Below are lattice parameter a, elastic constant C33 and elastic constant C13 of 6 crystals of space group P6/mmm that contain boron. All values were calculated in CP2K with PBEsol.

```
crystal  a (Å)  C33 (GPa)  C13 (GPa)
WB2       3.01        408      273.3
TiB2      3.02        480      107.3
MoB2      3.02        413      244.2
NbB2      3.10        460      195.4
HfB2      3.13        480      126.0
YB2       3.28        348       85.1
```

Of all entries, YB2 has the largest lattice parameter a and WB2 the smallest lattice parameter a, at 3.28 Å and 3.01 Å. Where the lattice parameter a is larger, the elastic constant C13 is mostly lower. NbB2 is an exception: its lattice parameter a is larger than that of TiB2 (3.10 Å against 3.02 Å), yet its elastic constant C13 is higher (195.4 GPa against 107.3 GPa). Although WB2 and TiB2 have almost equal lattice parameter a (3.01 Å, 3.02 Å), the elastic constant C13 is 273.3 GPa for WB2 and 107.3 GPa for TiB2.